**Calculated effective hole mass and formation energy for crystals of three elements**

Here are 11 crystals of three elements. For each I give the effective hole mass and formation energy as I calculated them at the optB88-vdW level with SIESTA.

\begin{tabular}{lrrr}
\hline
crystal & structure & hole mass (mₑ) & formation energy (eV/atom) \\
\hline
Rb2Pt3Se4 & Fmmm & 0.6 & -0.684 \\
RbKS3 & Cmc2\_1 & 2.5 & -1.160 \\
Li2AgI3 & Cmc2\_1 & 1.0 & -1.227 \\
Al4AsP3 & Amm2 & 0.3 & -0.715 \\
Al4PN3 & Cm & 0.4 & -1.254 \\
HgPbS2 & P3m1 & 0.7 & -0.423 \\
WMoTe4 & Cc & 1.3 & -0.082 \\
B2PN & P-4m2 & 0.3 & -0.524 \\
RbNaS3 & Cmc2\_1 & 2.3 & -1.046 \\
CdSnO2 & P4mm & 0.8 & -1.262 \\
Ga2TeSe & Cm & 0.2 & -0.486 \\
\hline
\end{tabular}

The spread in effective hole mass is set by RbKS3, at 2.5 mₑ, and Ga2TeSe, at 0.2 mₑ. There is no pattern I can make out linking formation energy to effective hole mass for these crystals.